## Crystals that contain phosphorus: calculated elastic constant C11, Young's modulus, Debye temperature and elastic constant C33

The table below gives the elastic constant C11, Young's modulus, Debye temperature and elastic constant C33 for 10 crystals that contain phosphorus. All values were obtained from PET-OMat-S calculations carried out in UPET 0.3.1.

```
crystal            C11 (GPa)  Young's modulus (GPa)  elastic Debye temperature (K)  C33 (GPa)
MnMoP2 (P-3m1)           219                 260.71                          556.7      370.8
Ga2BP3 (I-4m2)           191                 156.98                          516.6      175.0
Ti2PI (P-6m2)            157                 145.73                          405.3      169.5
GdYP2 (R-3m)             144                 126.38                          352.6      130.4
Zn2SiSnP4 (I-4)          114                 115.37                          410.9      115.8
NaLi2LaP2 (P-3m1)        116                  96.53                          423.9       74.1
Al2In3P5 (R3m)           120                  91.06                          351.3      133.5
Al3BiSbP (P3m1)           91                  71.45                          276.5      107.1
GaIn2As2P5 (R3m)          94                  54.61                          256.3       87.8
CoPO4 (P3_121)            39                  39.97                          316.1       56.4
```

- The highest elastic constant C33 in the table belongs to MnMoP2 (370.8 GPa) and the lowest elastic constant C33 to CoPO4 (56.4 GPa).
- A higher elastic constant C11 is, for most of the crystals, accompanied by a higher elastic constant C33.
- This trend is not without exceptions. NaLi2LaP2 has a higher elastic constant C11 than Al3BiSbP (116 GPa against 91 GPa), yet its elastic constant C33 is lower (74.1 GPa against 107.1 GPa).

The calculations leave open whether all of the crystals considered can be made, as some of them exist only on paper.